# Table of bulk modulus and minimum optical phonon frequency, crystals of four elements

Calculations with PET-OMat-S in UPET 0.3.1 gave bulk modulus and minimum optical phonon frequency for 9 crystals of four elements. The results are listed below.

| crystal | structure | bulk modulus (GPa) | min. optical phonon at Γ (cm⁻¹) |
|---|---|---|---|
| Cs2SnPbCl6 | P4/mmm | 22.1 | -70.88 |
| Ag6MoSiO8 | R3 | 45.8 | 43.90 |
| Mg2Zn5CdSe8 | R3m | 50.5 | 21.16 |
| In4Sb2PN | Pmm2 | 51.9 | 32.17 |
| CrMoTe2C2 | P2/m | 126.4 | -387.07 |
| MnFeNiPd | Pmm2 | 144.8 | 133.06 |
| HfNb2WSi4 | Pm | 183.2 | 114.71 |
| ScAlGa6N8 | C2/m | 204.9 | 103.10 |
| HfNb3CN3 | Amm2 | 259.9 | 120.64 |

Where the minimum optical phonon frequency is higher, the bulk modulus is mostly higher too. Compare Ag6MoSiO8 and CrMoTe2C2. For Ag6MoSiO8, the minimum optical phonon frequency is 43.90 cm⁻¹, for CrMoTe2C2 it is -387.07 cm⁻¹. So the minimum optical phonon frequency of Ag6MoSiO8 is higher. But the bulk modulus of Ag6MoSiO8, 45.8 GPa, is lower than that of CrMoTe2C2, 126.4 GPa. A further exception follows. MnFeNiPd has a higher minimum optical phonon frequency than ScAlGa6N8 (133.06 cm⁻¹ against 103.10 cm⁻¹). Its bulk modulus is lower (144.8 GPa against 204.9 GPa). The bulk modulus is highest for HfNb3CN3 (259.9 GPa) and lowest for Cs2SnPbCl6 (22.1 GPa). The mean bulk modulus is 172.2 GPa for the 3 crystals that contain nitrogen. It is 95.5 GPa for the rest. Phonon frequencies are listed in the table. A negative value marks an imaginary frequency. An imaginary frequency means that the structure is not stable in this form. These calculations do not show whether all of these crystals can be made. Some exist only on paper.